**Results for crystals that contain magnesium: band gaps**

The table lists the band gaps of 18 crystals that contain magnesium, calculated with SCAN in VASP 6.6.1. The geometries come from an earlier relaxation with PBEsol. Only the mean atomic mass is taken directly from the formula.

```
crystal,structure,band gap (eV),mean atomic mass (u)
MgZnAl4Te8,F-43m,0.90,87.0
Mg6As3P,R-3m,1.04,40.2
MgCdCu4Sn2S8,P-42m,0.41,55.3
MgSiP2,R-3m,0.00,28.6
Mg2SiSnN4,Aem2,1.84,31.4
Mg2Ni,P6_222,0.00,35.8
MgGeO3,R-3,4.58,29.0
Mg2RuO4,Cmce,0.00,30.5
MgCrO2,P4/mmm,0.00,27.1
MgZnGe2O6,Cm,0.76,33.1
MgZn2CdO4,R3m,0.88,41.4
MgHfO3,R3c,5.89,50.2
MgCo4NiO8,F-43m,0.00,31.9
Mg2TeS,P3m1,2.08,52.1
MgSc6CdC2,Fm-3m,0.00,43.0
Mg2CrSeO8,Amm2,2.84,25.6
NaMgVO4,Cmcm,3.95,23.2
MgMn3Cd2Te6,P4/mmm,0.00,98.3
```

MgSiP2 and MgGeO3 have nearly the same mean atomic mass, 28.6 u and 29.0 u, but clearly different values of band gap, 0.00 eV and 4.58 eV. Across these crystals, the mean atomic mass gives no clear indication of the band gap.